Calculated values of the effective electron mass and band gap follow for 6 crystals that contain bismuth. The method is SCAN, and the program is VASP. Before these calculations, the structures were relaxed with PBE.

| crystal | structure | electron mass (mₑ) | band gap (eV) |
|---|---|---|---|
| CaSnBi2O6 | R-3 | 0.6 | 3.005 |
| Bi2Se3 | Pnma | 0.3 | 1.041 |
| NaZr2BiO6 | Fm-3m | 0.3 | 0.981 |
| BiSbTe3 | Pmc2_1 | 0.2 | 0.429 |
| Bi2Te3 | Pnma | 0.2 | 0.594 |
| Mg6BiSbAs2 | Fmm2 | 0.1 | 0.366 |

The band gap ranges from 0.366 eV for Mg6BiSbAs2 to 3.005 eV for CaSnBi2O6. The band gap and the effective electron mass tend to rise together.